## Calculated ionisation energy, minimum direct gap and electron affinity of films with (11-20) faces

The table below lists the ionisation energy, minimum direct gap and electron affinity of 14 films with (11-20) faces, calculated with WC in GPAW. The crystal structures were relaxed with PBEsol before these calculations.

\begin{tabular}{lrrrrr}
\hline
crystal & crystal structure & film & ionisation energy (eV) & minimum direct gap (eV) & electron affinity (eV) \\
\hline
Ge3TeSeS(11-20) & P3m1 & 9.9 Å & 4.646 & 0.610 & 4.0 \\
AlGaInP3(11-20) & P3m1 & 5.9 Å & 5.440 & 0.620 & 4.9 \\
SnPbTe2(11-20) & R-3m & 9.0 Å & 4.483 & 0.736 & 3.8 \\
InTlS2(11-20) & R-3m & 5.8 Å & 4.733 & 0.784 & 3.9 \\
Al2SbP(11-20) & R3m & 10.3 Å & 4.865 & 0.811 & 4.5 \\
Al2GaP3(11-20) & P3m1 & 9.7 Å & 5.597 & 1.103 & 4.7 \\
Pb2SeS(11-20) & R-3m & 8.5 Å & 4.670 & 1.182 & 3.5 \\
AlBPN(11-20) & R3m & 7.9 Å & 5.165 & 1.309 & 4.3 \\
AlSb(11-20) & wurtzite & 10.9 Å & 4.886 & 1.376 & 3.8 \\
AlGaPN(11-20) & P3m1 & 6.9 Å & 5.237 & 1.542 & 3.7 \\
MgCdSe2(11-20) & R3m & 8.5 Å & 6.020 & 1.956 & 4.1 \\
AlBN2(11-20) & P3m1 & 4.3 Å & 4.976 & 1.986 & 3.1 \\
MgZnTe2(11-20) & P3m1 & 6.6 Å & 5.618 & 2.395 & 3.3 \\
NaBiS2(11-20) & R-3m & 4.0 Å & 4.871 & 2.532 & 2.6 \\
\hline
\end{tabular}

For minimum direct gap, the extremes are NaBiS2(11-20) with 2.532 eV and Ge3TeSeS(11-20) with 0.610 eV. There is a tendency for the electron affinity to be smaller where the minimum direct gap is larger. This does not hold for AlBPN(11-20) and SnPbTe2(11-20). The minimum direct gap of AlBPN(11-20) is larger (1.309 eV against 0.736 eV), while its electron affinity is larger (4.3 eV against 3.8 eV). MgCdSe2(11-20) and AlBN2(11-20) have nearly the same minimum direct gap (1.956 eV and 1.986 eV) but clearly different values of electron affinity (4.1 eV and 3.1 eV).